**Elastic constant C11 and formation energy for a set of crystals that contain yttrium**

The 11 crystals that contain yttrium in the table are listed with their elastic constant C11 and formation energy. These were obtained from calculations with MACE-MPA-0 in MACE 0.3.16.

```
crystal                   C11 (GPa)  formation energy (eV/atom)
YScInN3 (P3m1)                326.1                     -1.1015
YGa4InN6 (P3m1)               194.9                     -0.4765
Y2SeC (R-3m)                  188.8                     -1.2095
Y2ZnRh (P4/mmm)               125.5                     -0.6188
YGaAs2 (P3m1)                  63.3                     -0.5748
YTiAl2O6 (R3)                 325.6                     -3.1530
YScAl2O6 (Fm-3m)              375.7                     -3.1695
GdY3Ni4Sb4 (P-43m)            183.5                     -0.9016
YGaO3 (R32)                   257.8                     -2.7180
YGaO3 (cubic perovskite)      318.2                     -2.5805
Y2Ni3SbCl (R3m)                56.4                     -0.5533
```

The formation energy tends to fall as the elastic constant C11 rises. An exception: YScInN3, with a higher elastic constant C11 than YGaO3 (R32) (326.1 GPa against 257.8 GPa), has a formation energy of -1.1015 eV/atom, which is higher than the -2.7180 eV/atom of YGaO3 (R32). The highest formation energy belongs to YGa4InN6 (-0.4765 eV/atom), the lowest formation energy to YScAl2O6 (-3.1695 eV/atom). YScInN3 and YTiAl2O6 have nearly the same elastic constant C11 (326.1 GPa and 325.6 GPa) but clearly different values of formation energy (-1.1015 eV/atom and -3.1530 eV/atom).